Calculations with LAK, carried out in VASP 6.6.1, provide the minimum direct gap, ionisation energy and electron affinity of the 9 films that contain tin listed in the table below. Prior to these calculations, the crystal structures were relaxed with r2SCAN.

```
crystal            crystal structure                     film  minimum direct gap (eV)  ionisation energy (eV)  electron affinity (eV)
SnSiO4(100)                  P-42_1m                    9.1 Å                    2.820                    7.76                     4.9
Ge2SnO6(001)                    C2/c                   10.6 Å                    2.021                    7.53                     5.6
SnO2(001)                      Fd-3m                    4.5 Å                    1.791                    6.59                     4.8
SnSeS(110)                      Imma                   10.6 Å                    1.046                    6.09                     5.0
Ge2SnTe2Se(11-20)               P3m1                    8.4 Å                    1.087                    4.87                     3.9
GeSnTeSe(11-20)                  R3m                    4.2 Å                    1.494                    4.84                     3.8
SrSnTe2(001)                       –  13 Å, Sn at the surface                    0.895                    4.71                     3.8
Si2Ge3Sn(010)                   Imm2         18.2 Å, H-capped                    0.984                    4.28                     3.3
SnPbTeSe(100)                 P4/nmm                    6.6 Å                    0.530                    4.24                     3.9
```

In most cases, a higher ionisation energy is accompanied by a larger electron affinity. The tendency does not hold for GeSnTeSe(11-20) and SnPbTeSe(100). The ionisation energy is 4.84 eV for GeSnTeSe(11-20) and 4.24 eV for SnPbTeSe(100), but the electron affinity of GeSnTeSe(11-20), 3.8 eV, is smaller than the 3.9 eV of SnPbTeSe(100). Among the 3 crystals that contain oxygen, the electron affinity averages 5.1 eV, whereas the remaining crystals average 3.9 eV. The electron affinity ranges from 3.3 eV for Si2Ge3Sn(010) to 5.6 eV for Ge2SnO6(001).